The following values of volume per atom and density for 10 crystals of space group Cmm2 are calculated, not measured. The calculations used PET-OMat-S as implemented in UPET.

| crystal | volume per atom (Å³) | density (g/cm³) |
|---|---|---|
| Cu8Te3SeS4 | 18.46 | 6.17 |
| HfTiTaNbO8 | 12.05 | 7.21 |
| Al5Cu4Ir3 | 14.01 | 9.54 |
| Mg3Zn3Cd2Se8 | 26.35 | 4.43 |
| Si5C3 | 12.55 | 2.92 |
| Hf2NbIrO8 | 12.24 | 8.70 |
| Fe8Co5Pd3 | 12.48 | 8.82 |
| TiW | 16.38 | 11.75 |
| MnFe7B4 | 9.05 | 7.48 |
| NbW | 17.12 | 13.43 |

The density is highest for NbW, at 13.43 g/cm³, and lowest for Si5C3, at 2.92 g/cm³. Knowing the density of a crystal in this set gives little indication of its volume per atom. To obtain the density, divide the mean atomic mass by the volume per atom. If these are in u and Å³, multiply by 1.6605 to express it in g/cm³.